Crystals that contain oxygen: volume per atom and density

The table holds 11 crystals that contain oxygen. It lists their volume per atom and density. UPET was used to compute these with PET-MAD-S 1.6. The mean atomic mass does not come from the calculations. The formula fixes it.

```
crystal            mean atomic mass (u)  volume per atom (Å³)  density (g/cm³)
AlInO3 (R32)                       38.0                  10.5              6.0
Al2O3 (R-3m)                       20.4                  24.0              1.4
AlBiO3 (R3c)                       56.8                  11.1              8.5
MgZn3O4 (Pm)                       35.6                  11.8              5.0
BaSrW2O8 (I-4)                     60.1                  15.7              6.3
MoTe3O12 (P4/mmm)                  41.9                  13.6              5.1
Si3GeO8 (P-4)                      23.7                  15.1              2.6
CdCu2WO4 (I4mm)                    60.9                  16.9              6.0
TaInO4 (P2/c)                      60.0                  12.0              8.3
GaInO3 (R3)                        46.5                  11.5              6.7
Re2MoO9 (P4/mmm)                   51.0                  13.3              6.4
```

Crystals with a higher mean atomic mass mostly have a higher density as well. This is a tendency, not a strict rule. CdCu2WO4 and GaInO3 go against this tendency. CdCu2WO4 has the higher mean atomic mass, 60.9 u against 46.5 u. Yet its density is lower, 6.0 g/cm³ against 6.7 g/cm³.

The volume per atom of CdCu2WO4 is 16.9 Å³. For GaInO3 it is 11.5 Å³. Density equals mean atomic mass divided by volume per atom. The larger volume outweighs the heavier atoms of CdCu2WO4. This is why CdCu2WO4 is less dense than GaInO3. 3 crystals contain indium. Their mean density is 7.0 g/cm³. The mean for the others is 5.2 g/cm³.